The density and volume per atom of 18 crystals that contain silicon were obtained from PBE calculations performed with VASP and are collected in the table. The column for the mean atomic mass is given by the formula and does not depend on the calculations.

| crystal | mean atomic mass (u) | density (g/cm³) | volume per atom (Å³) |
|---|---|---|---|
| NiSi3 (Fm-3m) | 35.74 | 4.4 | 13.4 |
| Ta2SiO3 (P-62m) | 73.00 | 10.3 | 11.8 |
| IrSi2Ge2 (I4/mmm) | 78.73 | 5.7 | 23.1 |
| Zr2Si3 (P-6m2) | 53.34 | 4.8 | 18.4 |
| SiB4C (P4/mmm) | 13.89 | 2.5 | 9.1 |
| SiC (P-4) | 20.05 | 3.2 | 10.5 |
| WSiB4 (P6/mmm) | 42.53 | 7.8 | 9.1 |
| WSi2 (fluorite) | 80.00 | 7.8 | 17.0 |
| MoSi3 (Im-3m) | 45.05 | 4.5 | 16.6 |
| KSi2 (fluorite) | 31.76 | 1.9 | 28.4 |
| MoSi4 (C2/m) | 41.66 | 4.2 | 16.4 |
| Li3Si2N (P-3m1) | 15.17 | 1.9 | 12.9 |
| Zr3SiO8 (P-43m) | 35.81 | 5.5 | 10.8 |
| SiO2 (I-42m) | 20.03 | 2.3 | 14.8 |
| Mo3Si (Pm-3n) | 78.98 | 8.9 | 14.8 |
| Ga2SiS (R3m) | 49.90 | 3.7 | 22.5 |
| ZrSiS (P4/nmm) | 50.46 | 4.9 | 17.1 |
| SiB (P-6m2) | 19.45 | 2.2 | 14.5 |

The density and the mean atomic mass are found to rise together in most cases. Not every pair fits. For WSiB4 the density is 7.8 g/cm³ and the mean atomic mass is 42.53 u. For Zr2Si3 they are 4.8 g/cm³ and 53.34 u. The mean atomic mass of WSiB4 is lower, although its density is higher. That Zr2Si3 is less dense than WSiB4 while having heavier atoms is accounted for by the volume per atom alone. It is 18.4 Å³ for Zr2Si3 and 9.1 Å³ for WSiB4, and density is the mean atomic mass divided by this volume.